## Formation energy and Debye temperature of crystals of space group Pc

We calculated the formation energy and Debye temperature for 9 crystals of space group Pc, using MACE-MPA-0 in MACE 0.3.16, and collected the results in the table that follows.

```
crystal	formation energy (eV/atom)	elastic Debye temperature (K)
Zn2SiGeSb4	0.01	205
HfTiSe4	-1.03	227
Ga2Cu2Te3S	-0.35	227
GaInAsN	-0.03	264
HfTiS4	-1.27	328
BeAg2SiO4	-1.87	387
ScIn3O6	-2.17	471
NaLiAl2O4	-2.77	615
ZnCdSiGeO6	-1.79	627
```

Looking across the table, a higher formation energy tends to come with a lower Debye temperature. The tendency does not hold for every pair. ZnCdSiGeO6 has the higher formation energy (−1.79 eV/atom against −2.17 eV/atom for ScIn3O6), yet its Debye temperature of 627 K is higher than that of ScIn3O6, at 471 K.

Calculations like these can't show whether every one of these crystals can be made, and some are known only on paper.